# Point defects in crystals that contain oxygen and their gap between filled and empty levels and maximum atomic spin moment

We calculated the gap between filled and empty levels and maximum atomic spin moment of 12 point defects in crystals that contain oxygen with TM, using VASP, and collected the results in the table. Before these calculations, the structures had been relaxed with a different method, HSE06.

<table>
<tr><th>crystal</th><th>crystal structure</th><th>defect</th><th>gap between filled and empty levels (eV)</th><th>max. spin moment of an atom (μB)</th></tr>
<tr><td>Y2O3</td><td>C2/m</td><td>Nb-doped, cell of 30 atoms</td><td>0.65</td><td>0.009</td></tr>
<tr><td>SiO2</td><td>P4_12_12</td><td>H-doped, cell of 48 atoms</td><td>1.78</td><td>0.280</td></tr>
<tr><td>ZrSiO4</td><td>I4_1/amd</td><td>Sb-doped, cell of 48 atoms</td><td>0.31</td><td>0.325</td></tr>
<tr><td>PbTiO3</td><td>P2_1/m</td><td>Bi-doped, cell of 30 atoms</td><td>0.44</td><td>0.342</td></tr>
<tr><td>Si2N2O</td><td>Cmc2_1</td><td>25% Sb</td><td>0.24</td><td>0.343</td></tr>
<tr><td>ZrO2</td><td>P4_2/nmc</td><td>Au-doped, cell of 48 atoms</td><td>0.63</td><td>0.363</td></tr>
<tr><td>LiNbO3</td><td>R3c</td><td>In-doped, cell of 40 atoms</td><td>0.45</td><td>0.445</td></tr>
<tr><td>Ba2LaTaO6</td><td>R-3</td><td>N-doped, cell of 30 atoms</td><td>0.75</td><td>0.512</td></tr>
<tr><td>Y2Si2O7</td><td>C2/m</td><td>B-doped, cell of 33 atoms</td><td>0.69</td><td>0.577</td></tr>
<tr><td>NbAlO4</td><td>C2/m</td><td>Sn-doped, cell of 36 atoms</td><td>0.35</td><td>0.609</td></tr>
<tr><td>BaLa2PdO5</td><td>P4/mbm</td><td>Cl-doped, cell of 36 atoms</td><td>0.80</td><td>0.618</td></tr>
<tr><td>MgAl2O4</td><td>Cmcm</td><td>Co-doped, cell of 70 atoms</td><td>0.58</td><td>2.960</td></tr>
</table>

Among these crystals, Si2N2O with 25% Sb has the smallest gap between filled and empty levels (0.24 eV) and H-doped SiO2 the largest (1.78 eV). The gap between filled and empty levels does not follow the maximum atomic spin moment in any clear way here.